# Crystals of space group Pmmm compared by density and volume per atom

Values of density and volume per atom were computed with PBE in the unnamed plane-wave code for 13 crystals of space group Pmmm. They are listed below.

\begin{tabular}{lrr}
\hline
crystal & density (g/cm³) & volume per atom (Å³) \\
\hline
B & 2.65 & 6.8 \\
Zn5BeO6 & 6.26 & 9.5 \\
TiB4 & 3.07 & 9.9 \\
MnO & 5.29 & 11.1 \\
InCd3O & 6.94 & 22.4 \\
LaNb2O2 & 5.00 & 23.7 \\
Ge3SnSe4 & 5.67 & 23.9 \\
GaAs & 4.86 & 24.7 \\
Hf4Ta & 11.81 & 25.2 \\
Hf3MoSi & 7.51 & 29.2 \\
NaInTe & 3.40 & 43.2 \\
Br & 3.02 & 44.0 \\
I & 3.78 & 55.8 \\
\hline
\end{tabular}

Hf4Ta has the highest density (11.81 g/cm³) and B the lowest (2.65 g/cm³). No clear relation between the volume per atom and the density can be seen in this table. The relation used here is that density is the mean atomic mass divided by the volume per atom, times 1.6605 when the mass is in u, the volume in Å³ and the density in g/cm³.